**Longitudinal speed of sound, Debye temperature and elastic constant C12 for a set of crystals that contain gallium**

The table lists the longitudinal speed of sound, Debye temperature and elastic constant C12 of 15 crystals that contain gallium, calculated with SevenNet-l3i5 in SevenNet 0.13.0.

| crystal | structure | longitudinal speed of sound (km/s) | elastic Debye temperature (K) | C12 (GPa) |
|---|---|---|---|---|
| Ti3GaN2 | P6_3/mmc | 7.8 | 607.9 | 149.1 |
| Sc2GaN3 | P-3m1 | 7.6 | 590.6 | 136.1 |
| LuAlGa2O6 | R3 | 6.4 | 500.8 | 154.7 |
| ScGaN2 | P3m1 | 7.0 | 473.6 | 119.1 |
| Mg2GaNi3 | R-3m | 5.4 | 378.0 | 78.5 |
| ScGaBi2O6 | R3 | 4.6 | 346.4 | 103.8 |
| Ga2Ru | P4/mmm | 5.0 | 310.6 | 44.5 |
| Al3GaSe6 | R-3 | 4.2 | 256.9 | 48.9 |
| GaAlSb2 | P4/mmm | 3.9 | 216.8 | 61.5 |
| GaInCdSe4 | I-4 | 3.1 | 189.4 | 23.2 |
| Ga5BiSb4 | R3m | 2.8 | 176.4 | 12.9 |
| GaRu3 | P6_3/mmc | 4.9 | 139.7 | 258.9 |
| GaTlSb2 | P-4m2 | 2.8 | 134.0 | 25.4 |
| Ca3Ga | Fm-3m | 3.4 | 123.1 | 25.1 |
| GaBiO4 | P3_121 | 2.0 | 116.8 | 14.6 |

GaRu3 shows the highest elastic constant C12, 258.9 GPa. At the other end, Ga5BiSb4 has the lowest elastic constant C12, 12.9 GPa. In most cases, the crystals with the higher elastic constant C12 also have the higher longitudinal speed of sound. The tendency does not hold for GaRu3 and ScGaN2. Although GaRu3 has a higher elastic constant C12, 258.9 GPa compared with 119.1 GPa, its longitudinal speed of sound of 4.9 km/s is lower than the 7.0 km/s of ScGaN2. The comparison of LuAlGa2O6 with Sc2GaN3 also departs from the tendency. The elastic constant C12 is 154.7 GPa for LuAlGa2O6 and 136.1 GPa for Sc2GaN3, so it is higher for LuAlGa2O6. The longitudinal speed of sound of LuAlGa2O6, 6.4 km/s, is nonetheless lower than the 7.6 km/s obtained for Sc2GaN3. For the 3 crystals that contain nitrogen, the mean elastic constant C12 is 134.8 GPa. The remaining crystals average 71.0 GPa. The calculations say nothing about whether each of these crystals can be made. Several exist only on paper.